The minimum direct gaps of 13 crystals that contain gallium were computed with GPAW, using PBE+D3, and are shown in the following table. The calculations used structures that had first been relaxed with PBEsol. The mean atomic mass in the table is not a result of the calculations. It follows directly from the formula.

```json
[
  {"crystal": "GaInP2 (R3m)", "mean atomic mass (u)": 62, "minimum direct gap (eV)": 0.767},
  {"crystal": "Al2GaInSe6 (R3)", "mean atomic mass (u)": 71, "minimum direct gap (eV)": 0.365},
  {"crystal": "Ga2InN3 (Cm)", "mean atomic mass (u)": 49, "minimum direct gap (eV)": 0.731},
  {"crystal": "GaAlN2 (Pmn2_1)", "mean atomic mass (u)": 31, "minimum direct gap (eV)": 3.033},
  {"crystal": "AlGa2N3 (P6_3mc)", "mean atomic mass (u)": 35, "minimum direct gap (eV)": 2.559},
  {"crystal": "AlGaIn2O6 (Cm)", "mean atomic mass (u)": 42, "minimum direct gap (eV)": 2.219},
  {"crystal": "Ga4AsP3 (Cm)", "mean atomic mass (u)": 56, "minimum direct gap (eV)": 1.451},
  {"crystal": "Ga4SbAsP2 (I-4)", "mean atomic mass (u)": 67, "minimum direct gap (eV)": 0.805},
  {"crystal": "Ga2In2AsP3 (Pmm2)", "mean atomic mass (u)": 67, "minimum direct gap (eV)": 0.636},
  {"crystal": "AlGa2InS6 (Cm)", "mean atomic mass (u)": 47, "minimum direct gap (eV)": 1.665},
  {"crystal": "Al5GaN6 (P31m)", "mean atomic mass (u)": 24, "minimum direct gap (eV)": 3.809},
  {"crystal": "Al2GaIn3As3P3 (Cm)", "mean atomic mass (u)": 65, "minimum direct gap (eV)": 1.032},
  {"crystal": "Al2GaN3 (Cm)", "mean atomic mass (u)": 28, "minimum direct gap (eV)": 3.399}
]
```

No crystal in the table exceeds the minimum direct gap of Al5GaN6, which is 3.809 eV, and none falls below that of Al2GaInSe6, which is 0.365 eV. If one sorts the crystals by mean atomic mass, the minimum direct gap mostly moves the other way: a higher mean atomic mass tends to come with a smaller minimum direct gap. The tendency does not hold for Al2GaIn3As3P3 and Ga2InN3. With 65 u against 49 u, Al2GaIn3As3P3 has the higher mean atomic mass, but with 1.032 eV against 0.731 eV, its minimum direct gap is larger. The 5 crystals that contain nitrogen have a mean minimum direct gap of 2.706 eV. For the others, the mean is 1.117 eV.